**Films that contain gallium: calculated work function and mean nearest-neighbour distance**

Below are calculated values of the work function and mean nearest-neighbour distance for 10 films that contain gallium. The method is PBE, and the program is Quantum ESPRESSO.

```
crystal            crystal structure                     film  work function (eV)  mean nearest-neighbour distance (Å)
Sc2Al3GaN6(100)                 C2/m                    4.5 Å                 3.4                                 2.01
Ga3In2As3N2(100)                Imm2                    5.8 Å                 4.5                                 2.28
GaCo(110)                  CsCl type                    4.1 Å                 4.7                                 2.52
MnGaNiAg(110)                   P4mm                    6.1 Å                 4.3                                 2.53
HfVGa(001)                         –   7 Å, Ga at the surface                 3.5                                 2.66
LaGa2(10-11)                       –   9 Å, Ga at the surface                 3.7                                 2.75
Y3Ga4Pb2(11-20)                    –  13 Å, Pb at the surface                 3.9                                 2.76
Hf2Ga(101)                    I4/mcm                   10.4 Å                 3.7                                 2.77
Ga3In3Bi4Sb2(001)                  –  15 Å, Sb at the surface                 4.8                                 3.00
GaInBi2(001)                       –  15 Å, Bi at the surface                 4.4                                 3.04
```

Of all crystals in the table, Ga3In3Bi4Sb2(001) has the largest work function, at 4.8 eV. The smallest work function belongs to Sc2Al3GaN6(100), at 3.4 eV. The mean nearest-neighbour distance does not follow the work function in any clear way in this table. If only the 3 crystals that contain indium are counted, the mean work function is 4.6 eV. The other crystals give a mean of 3.9 eV.